Below are 12 crystals of four elements with their effective electron mass and band gap, calculated with r2SCAN using Quantum ESPRESSO 7.5. The crystal structures were relaxed beforehand with PBEsol. No calculation was needed for the mean atomic mass. It is fixed by each formula.

| crystal | structure | electron mass (mₑ) | band gap (eV) | mean atomic mass (u) |
|---|---|---|---|---|
| MgZnHgS3 | P3m1 | 0.15 | 1.212 | 64 |
| KLaHf2O6 | Amm2 | 0.55 | 3.888 | 63 |
| CsRbPdCl6 | F-43m | 0.80 | 1.551 | 60 |
| CaZn2Cd3S6 | P3m1 | 0.20 | 1.866 | 58 |
| MgBeHgS3 | P3m1 | 0.22 | 1.617 | 55 |
| KLiTa2O6 | R3 | 0.89 | 3.023 | 50 |
| LiZnAgS2 | I-4m2 | 0.15 | 1.112 | 49 |
| Ba2CaTi3O9 | Cmm2 | 0.67 | 2.464 | 40 |
| KNaZrN2 | P-4m2 | 0.53 | 1.750 | 36 |
| KLiNb2O6 | R3 | 1.16 | 3.200 | 33 |
| SrCaTi2O6 | P4mm | 0.64 | 2.409 | 32 |
| YSc3Al2N6 | Cm | 0.67 | 2.502 | 30 |

As a rule, a larger effective electron mass comes with a larger band gap here, with some exceptions. The tendency does not hold for CsRbPdCl6 and KLaHf2O6. With 0.80 mₑ, CsRbPdCl6 has a larger effective electron mass than KLaHf2O6 (0.55 mₑ), while its band gap, 1.551 eV, is smaller than that of KLaHf2O6 (3.888 eV). In the table, 4 crystals contain sulfur. Their mean effective electron mass is 0.18 mₑ, compared with 0.74 mₑ for the rest.